This section treats 12 crystals with the rock-salt structure. The table gives their density, shear modulus and lattice parameter a, each computed with PBE in GPAW.

| crystal | density (g/cm³) | shear modulus (GPa) | a (Å) |
|---|---|---|---|
| CdTe | 7.0 | 19 | 6.108 |
| TaN | 15.0 | 118 | 4.418 |
| HgTe | 9.4 | 16 | 6.139 |
| SrS | 3.6 | 32 | 6.060 |
| ScN | 4.3 | 159 | 4.506 |
| InAs | 6.7 | 26 | 5.739 |
| WC | 15.5 | 170 | 4.379 |
| LaAs | 6.0 | 40 | 6.196 |
| BaO | 5.8 | 37 | 5.601 |
| ZnTe | 6.7 | 21 | 5.759 |
| MgO | 3.5 | 118 | 4.254 |
| MoC | 8.6 | 160 | 4.365 |

A higher shear modulus tends to go with a smaller lattice parameter a in this table. Compare LaAs with ZnTe. The shear modulus of LaAs is higher (40 GPa against 21 GPa), while its lattice parameter a is larger (6.196 Å against 5.759 Å). We see a steady fall in the shear modulus when a single element moves down its group: ZnTe 21 GPa, CdTe 19 GPa, HgTe 16 GPa.